Scope: 10 point defects in crystals that contain zirconium. Quantities: change in volume per atom and maximum atomic spin moment. Method: PBE, run in VASP.

| crystal | crystal structure | defect | change in volume (%) | max. spin moment of an atom (μB) |
|---|---|---|---|---|
| ZrHfGe2O8 | I-4 | Al-doped, cell of 24 atoms | −0.22 | 0.1 |
| ZrNi5 | F-43m | 5% Pd | 1.93 | 0.3 |
| Li2ZrTeO6 | R3 | Nb-doped, cell of 40 atoms | 0.63 | 0.1 |
| Li2ZrWO6 | R3 | 16.7% N | 2.00 | 0.5 |
| BaZrO3 | R-3m | 14.3% Bi, −2% biaxial strain in the (111) plane | 1.32 | 0.2 |
| ZrHfSi2O8 | I-4m2 | 16.7% B | −1.58 | 0.2 |
| ZrHfO4 | P-4m2 | 6.25% F | 0.78 | 0.3 |
| ZrHfTi2N4 | Cmmm | V-doped, cell of 32 atoms | −1.70 | 0.8 |
| ZrTiNi2O6 | R3 | Li-doped, cell of 40 atoms | −0.56 | 1.5 |
| Zr2HfCrN4 | R3m | Ni-doped, cell of 32 atoms | 1.44 | 2.3 |

The 7 crystals that contain oxygen have a mean maximum atomic spin moment of 0.4 μB. The others average 1.1 μB. The data give no clear link between the change in volume per atom and the maximum atomic spin moment.